## Mean nearest-neighbour distance and basal-plane Drude plasma energy across crystals that contain tin

For 6 crystals that contain tin I calculated the mean nearest-neighbour distance and basal-plane Drude plasma energy with r2SCAN, using the unnamed plane-wave code, and collected the results below.

```
crystal,mean nearest-neighbour distance (Å),basal-plane Drude plasma energy (eV)
In2Au2Sn (P-3m1),2.82,8.3
Pd3Sn (I4/mmm),2.80,5.7
AgPdSnSb (P3m1),2.75,6.7
AuRhSn2 (P-3m1),2.71,7.6
Cu3Sn (I4/mmm),2.70,7.8
CuPdSnSb (P3m1),2.68,7.3
```

The mean nearest-neighbour distance runs from 2.68 Å for CuPdSnSb up to 2.82 Å for In2Au2Sn. Basal-plane Drude plasma energy and mean nearest-neighbour distance show no clear connection in this set of crystals.